Each of the 10 point defects in crystals that contain germanium in the table was calculated with SevenNet-0 in SevenNet, and the columns give the change in volume per atom and distance to the site's neighbours that came out.

```
crystal	crystal structure	defect	change in volume (%)	mean distance to neighbours (Å)
Si5Ge4Sn3	P3m1	As-doped, cell of 36 atoms	0.02	2.461
GeSnO4	P-42_1m	Al-doped, cell of 24 atoms	-2.94	1.955
SiGe	Cm	16.7% As, −1% biaxial strain in the (10-10) plane	0.36	2.454
TiGeO4	Cmmm	12.5% In	2.44	2.128
ZrGeO4	F222	N-doped, +1.5% biaxial strain in the (110) plane, cell of 30 atoms	0.31	1.975
Ge2Sn	P-3m1	B-doped, cell of 24 atoms	-4.33	2.163
Si2GeSnC2	P3m1	25% N	7.49	1.748
Si3Ge5	P3m1	Sb-doped, cell of 32 atoms	1.98	2.624
Si2Ge3Sn	I-4m2	16.7% C	-11.36	1.960
SiGe2PbO8	C2	6.25% N	0.97	1.883
```

Sorted from the largest distance to the site's neighbours to the smallest distance to the site's neighbours, the list starts with Sb-doped Si3Ge5 at 2.624 Å and ends with Si2GeSnC2 with 25% N at 1.748 Å. In this table the distance to the site's neighbours and the change in volume per atom show no clear relation to each other. For N-doped ZrGeO4 the distance to the site's neighbours is 1.975 Å, for Si2Ge3Sn with 16.7% C it is 1.960 Å, almost the same. Their change in volume per atom, on the other hand, is 0.31 % and -11.36 %.